For 13 crystals that contain cobalt, the volume per atom, formation energy and density were obtained from PBE calculations carried out in VASP, and the results are compiled below. The mean atomic mass is not a calculated result but follows directly from the chemical formula.

| crystal | structure | mean atomic mass (u) | volume per atom (Å³) | formation energy (eV/atom) | density (g/cm³) |
|---|---|---|---|---|---|
| Fe5CoB6 | Amm2 | 34 | 7.96 | -0.3685 | 7.006 |
| Co2B | I4/mcm | 43 | 8.68 | -0.2460 | 8.204 |
| CoCu2 | P-3m1 | 62 | 11.61 | 0.0997 | 8.867 |
| Ti2GaCo3 | P6_3/mmc | 57 | 12.85 | -0.3889 | 7.373 |
| Co2Ni3Si10 | C2/m | 38 | 13.04 | -0.4332 | 4.881 |
| CoNi4Si10 | Immm | 38 | 13.24 | -0.3923 | 4.805 |
| MnCoNiSn | F-43m | 73 | 13.78 | -0.1148 | 8.777 |
| CoPdSi4 | R-3m | 46 | 14.41 | -0.3448 | 5.333 |
| LaCo5 | P6/mmm | 72 | 14.48 | -0.0135 | 8.285 |
| TiTaCo | P3m1 | 96 | 15.11 | 0.0458 | 10.541 |
| Ti4Co4Sb3As | P-43m | 72 | 16.46 | -0.6819 | 7.293 |
| MgCo2Sn2S2 | C2/m | 63 | 17.70 | -0.2371 | 5.948 |
| MnTl2CoBr6 | P-3m1 | 100 | 30.51 | -0.7388 | 5.454 |

- Among the crystals listed, CoCu2 exhibits the highest formation energy, at 0.0997 eV/atom, while MnTl2CoBr6 exhibits the lowest, at -0.7388 eV/atom.
- A broad positive correlation between density and formation energy is observed, with a higher density mostly going together with a higher formation energy.
- One counterexample is found in Ti4Co4Sb3As, whose density is higher than that of CoPdSi4 (7.293 g/cm³ against 5.333 g/cm³) while its formation energy is lower (-0.6819 eV/atom against -0.3448 eV/atom).

Calculated with PBE, volumes typically exceed the measured ones a little, so the densities fall slightly short.